For 12 films with (11-20) faces that contain tin, the table gives the minimum direct gap, electron affinity, surface energy relative to the bulk and H2 and ionisation energy. The values come from calculations with PBEsol, carried out in VASP.

```
crystal,crystal structure,film,minimum direct gap (eV),electron affinity (eV),surface energy against bulk and H2 (J/m²),ionisation energy (eV)
GeSn(11-20),wurtzite,"4.3 Å, H-capped",2.64,2.958,0.392,5.319
Ge2Sn(11-20),P-3m1,"4.2 Å, H-capped",1.94,3.332,0.340,4.910
Ge3Sn(11-20),P3m1,"4.2 Å, H-capped",2.71,2.875,0.318,5.353
SiGe3Sn2(11-20),P3m1,"4.2 Å, H-capped",1.95,3.212,0.310,4.934
Ge5Sn(11-20),P3m1,"4.1 Å, H-capped",1.98,3.248,0.309,4.897
SiSn(11-20),wurtzite,"6.3 Å, H-capped",2.24,3.103,0.309,5.039
SiGe4Sn(11-20),P3m1,"4.1 Å, H-capped",1.97,3.159,0.267,4.931
SiGe2Sn(11-20),R3m,"8.2 Å, H-capped",1.08,3.531,0.235,4.519
Si2Ge3Sn(11-20),P3m1,"6.1 Å, H-capped",1.39,3.291,0.221,4.669
Si3Sn(11-20),P3m1,"8.0 Å, H-capped",1.86,3.296,0.134,4.751
Si5Sn(11-20),P3m1,"6.0 Å, H-capped",1.38,3.425,0.124,4.804
SnC(11-20),wurtzite,"3.6 Å, H-capped",4.00,1.797,-0.221,5.447
```

Where the electron affinity is larger, the minimum direct gap is usually smaller. Compare Ge2Sn(11-20) with Si2Ge3Sn(11-20). The electron affinity is 3.332 eV for Ge2Sn(11-20) and 3.291 eV for Si2Ge3Sn(11-20). The minimum direct gap, however, is 1.94 eV for Ge2Sn(11-20) and 1.39 eV for Si2Ge3Sn(11-20), so it is larger for Ge2Sn(11-20). Among these crystals, SnC(11-20) reaches the largest minimum direct gap. The crystal with the smallest minimum direct gap is SiGe2Sn(11-20).